### Calculated net spin moment per atom, degree of spin polarisation near the Fermi level and density of states near the Fermi level for crystals that contain ruthenium

This page collects calculated values of net spin moment per atom, degree of spin polarisation near the Fermi level and density of states near the Fermi level for 12 crystals that contain ruthenium. All calculations were carried out in VASP 6.6.1 with LDA.

| crystal | net moment per atom (μB) | degree of spin polarisation (%) | DOS within 0.2 eV of the Fermi level (states/eV per atom) |
|---|---|---|---|
| FeRu (Cmmm) | 1.329 | 10.4 | 1.38 |
| Fe3RuSn4 (R3) | 0.516 | 71.2 | 0.94 |
| Al2Co3Ru3 (P-6m2) | 0.376 | 5.1 | 1.47 |
| TaCoAgRu (Pmmm) | 0.160 | 49.3 | 0.76 |
| KRu2BiO6 (Imm2) | 0.159 | 0.3 | 0.81 |
| Ru6GeSn (R-3m) | 0.142 | 4.2 | 1.45 |
| Sr2ScRuO6 (Fm-3m) | 0.139 | 10.7 | 0.51 |
| KLaRu2O6 (Imm2) | 0.118 | 4.0 | 0.87 |
| SrCaRu2O6 (Imm2) | 0.097 | 2.6 | 0.86 |
| ZrRuPb2O6 (Pmm2) | 0.074 | 10.8 | 0.43 |
| CaRu2PbO6 (I-42m) | 0.046 | 16.0 | 0.75 |
| La2ScRuO6 (Fm-3m) | 0.033 | 10.5 | 0.43 |

In general, the density of states near the Fermi level rises with the net spin moment per atom, though not in every case. TaCoAgRu and KLaRu2O6 run counter to this tendency. TaCoAgRu has the larger net spin moment per atom of the two, 0.160 μB against 0.118 μB, but a lower density of states near the Fermi level, 0.76 states/eV per atom against 0.87 states/eV per atom.